Table of effective electron mass and effective hole mass for crystals with the zinc-blende structure

Using GPAW with GLLB-SC, the effective electron mass and effective hole mass were calculated for 19 crystals with the zinc-blende structure. The table shows the results. The crystal structures were relaxed beforehand with PBEsol, a different method from the one used for these values. One column is not a calculated result: the mean atomic mass, which is fixed by the formula.

| crystal | mean atomic mass (u) | electron mass (mₑ) | hole mass (mₑ) |
|---|---|---|---|
| BeS | 20.5 | 0.373 | 0.493 |
| BP | 20.9 | 0.312 | 0.284 |
| AlP | 29.0 | 0.332 | 0.392 |
| GeC | 42.3 | 0.327 | 0.342 |
| BAs | 42.9 | 0.292 | 0.231 |
| BeSe | 44.0 | 0.351 | 0.384 |
| ZnS | 48.7 | 0.203 | 0.406 |
| GaP | 50.3 | 0.316 | 0.243 |
| SiGe | 50.4 | 0.270 | 0.167 |
| SnC | 65.4 | 0.081 | 0.184 |
| BeTe | 68.3 | 0.354 | 0.295 |
| ZnSe | 72.2 | 0.122 | 0.273 |
| CdS | 72.2 | 0.171 | 0.380 |
| GaAs | 72.3 | 0.039 | 0.097 |
| InP | 72.9 | 0.082 | 0.180 |
| AlSb | 74.4 | 0.352 | 0.220 |
| CdSe | 95.7 | 0.097 | 0.237 |
| ZnTe | 96.5 | 0.105 | 0.214 |
| CdTe | 120.0 | 0.086 | 0.198 |

At the top of the range of effective hole mass is BeS with 0.493 mₑ. At the bottom is GaAs with 0.097 mₑ. In most cases, a crystal with a larger effective hole mass also has a larger effective electron mass. The tendency does not hold for ZnS and AlSb: ZnS has the larger effective hole mass, 0.406 mₑ against 0.220 mₑ, but a smaller effective electron mass, 0.203 mₑ against 0.352 mₑ. A mean effective hole mass of 0.426 mₑ is found for the 3 crystals that contain sulfur, and one of 0.246 mₑ for the others. Take BeSe (effective hole mass 0.384 mₑ, effective electron mass 0.351 mₑ) and CdS (effective hole mass 0.380 mₑ, effective electron mass 0.171 mₑ): nearly the same effective hole mass, but clearly different effective electron mass.